## Calculated mean nearest-neighbour distance, band gap and surface energy for films that contain nitrogen

This entry collects mean nearest-neighbour distance, band gap and surface energy of 11 films that contain nitrogen. We calculated everything with r2SCAN+D3(BJ), using the unnamed plane-wave code.

```
crystal         crystal structure    film  mean nearest-neighbour distance (Å)  band gap (eV)  surface energy (J/m²)
In5AsP3N(010)                Imm2   4.1 Å                                 2.38            0.7                    0.7
Li5NCl2(11-20)               R-3m   7.2 Å                                 2.08            2.0                    0.7
MgGeN2(11-20)                P3m1   8.1 Å                                 1.85            1.2                    1.5
ScN(001)                rock salt   6.8 Å                                 2.19            0.5                    1.7
WMoN2(10-10)                P-3m1   4.9 Å                                 2.07            0.0                    2.3
Lu3InN4(010)                 C2/m   5.0 Å                                 2.17            0.1                    3.0
Sc2VN3(10-10)               P-3m1  13.3 Å                                 2.07            0.0                    3.0
TiMoN(110)                 I4_1md   5.9 Å                                 1.97            0.0                    3.4
NbN(11-20)              NiAs type   7.5 Å                                 2.10            0.0                    3.4
Sc4AlGaN6(010)               C2/m   4.6 Å                                 2.09            0.0                    3.5
Sc4InN5(100)                 C2/m   4.6 Å                                 2.00            0.0                    3.8
```

On the whole, crystals with a higher surface energy have a smaller band gap, though not every pair follows this. Lu3InN4(010) and WMoN2(10-10) don't fit this. The surface energy of Lu3InN4(010) is higher (3.0 J/m² vs. 2.3 J/m²), but its band gap of 0.1 eV is larger than the 0.0 eV of WMoN2(10-10).